## Calculated mean nearest-neighbour distance, surface energy, work function and density of states near the Fermi level of films with (110) faces that contain nitrogen

Calculated mean nearest-neighbour distance, surface energy, work function and density of states near the Fermi level are given for 10 films with (110) faces that contain nitrogen. The calculations used PBEsol and were run in Quantum ESPRESSO.

| crystal | crystal structure | film | mean nearest-neighbour distance (Å) | surface energy (J/m²) | work function (eV) | DOS within 0.2 eV of the Fermi level (states/eV per atom) |
|---|---|---|---|---|---|---|
| TiVN2(110) | P4/mmm | 6.2 Å | 2.002 | 1.35 | 3.40 | 0.6 |
| Ti2NbN3(110) | I4/mmm | 6.4 Å | 2.045 | 1.47 | 2.97 | 0.5 |
| Ti3Nb2N5(110) | I4/mmm | 8.6 Å | 2.065 | 1.39 | 2.97 | 0.4 |
| TiN(110) | rock salt | 8.9 Å | 2.032 | 2.95 | 3.14 | 0.4 |
| ZrTi3N4(110) | P4/mmm | 6.5 Å | 2.060 | 1.39 | 2.73 | 0.4 |
| ZrCrN2(110) | P4/mmm | 8.8 Å | 2.102 | 1.33 | 2.95 | 0.4 |
| HfTi2CN2(110) | I4/mmm | 6.6 Å | 2.084 | 1.43 | 3.07 | 0.3 |
| ScN(110) | rock salt | 4.7 Å | 2.178 | 3.25 | 3.35 | 0.3 |
| HfTiCrN3(110) | I4mm | 8.6 Å | 2.020 | 1.33 | 3.07 | 0.3 |
| YSc2N3(110) | I4/mmm | 9.3 Å | 2.205 | 1.09 | 3.25 | 0.0 |

In this table the work function is largest for TiVN2(110) and smallest for ZrTi3N4(110), with values of 3.40 eV and 2.73 eV. No clear relation between the work function and the density of states near the Fermi level is apparent in this table.